### Computed degree of spin polarisation near the Fermi level, density of states near the Fermi level and net spin moment per atom of crystals of space group P6_3/mmc

Below are LDA values of degree of spin polarisation near the Fermi level, density of states near the Fermi level and net spin moment per atom for 7 crystals of space group P6_3/mmc, obtained with the unnamed code. The mean atomic mass requires no calculation beyond the formula.

```
crystal,degree of spin polarisation (%),mean atomic mass (u),DOS within 0.2 eV of the Fermi level (states/eV per atom),net moment per atom (μB)
MnNiGe,11,62.09,0.6,0.789
Mn3Al,15,47.95,1.5,0.213
MnNiSi,27,47.24,0.8,0.631
MnNiSn,31,77.45,0.8,0.976
MnGaNi,18,61.12,0.6,0.961
Mn3Sn,66,70.88,1.4,1.037
Mn3Ga,45,58.63,1.5,0.586
```

The net spin moment per atom ranges from 0.213 μB for Mn3Al to 1.037 μB for Mn3Sn. Net spin moment per atom and mean atomic mass tend to increase together across the table.

MnNiSi and Mn3Al run against this trend. The net spin moment per atom of MnNiSi is larger (0.631 μB against 0.213 μB), but its mean atomic mass is lower (47.24 u against 47.95 u). With only one element changing down its group, the net spin moment per atom climbs throughout: MnNiSi 0.631 μB, MnNiGe 0.789 μB, MnNiSn 0.976 μB. Despite similar net spin moments per atom, 0.976 μB and 0.961 μB, the mean atomic mass of MnNiSn (77.45 u) differs clearly from that of MnGaNi (61.12 u).